The table lists the formation energy, band gap and mean nearest-neighbour distance of 11 crystals that contain gallium, calculated with LDA in CP2K 2026.2. The mean atomic mass is obtained from the formula alone and is not an outcome of the calculations.

| crystal | structure | formation energy (eV/atom) | mean atomic mass (u) | band gap (eV) | mean nearest-neighbour distance (Å) |
|---|---|---|---|---|---|
| AlGaO3 | R3 | −2.68 | 28.94 | 3.972 | 1.87 |
| YGa2InO6 | R3 | −2.42 | 43.92 | 2.429 | 2.03 |
| Ga4Se3S | Cm | −0.61 | 68.48 | 0.904 | 2.39 |
| Ga2GeBi2Te7 | P-3m1 | −0.16 | 126.94 | 0.000 | 2.91 |
| Ga5BSb5As | Pmm2 | 0.01 | 86.93 | 0.000 | 2.51 |
| AlGa2InSe6 | R3 | −0.53 | 75.51 | 0.000 | 2.53 |
| GaBiSb2Te6 | R3m | −0.14 | 128.78 | 0.000 | 2.98 |
| GaInGe2Se5 | P3m1 | −0.35 | 80.52 | 0.000 | 2.65 |
| Ga3BSb3N | Cm | 0.09 | 74.91 | 0.000 | 2.12 |
| MgAl2Ga | I-4m2 | 0.03 | 37.00 | 0.000 | 2.89 |
| GaSe | NiAs type | −0.38 | 74.35 | 0.000 | 2.72 |

As a rule, a larger mean nearest-neighbour distance goes with a smaller band gap, though not in every case. Compare Ga4Se3S (mean nearest-neighbour distance 2.39 Å, band gap 0.904 eV) with Ga3BSb3N (mean nearest-neighbour distance 2.12 Å, band gap 0.000 eV). The mean nearest-neighbour distance is larger for Ga4Se3S, but the band gap is larger, contrary to the tendency. The mean nearest-neighbour distance is largest for GaBiSb2Te6 (2.98 Å) and smallest for AlGaO3 (1.87 Å).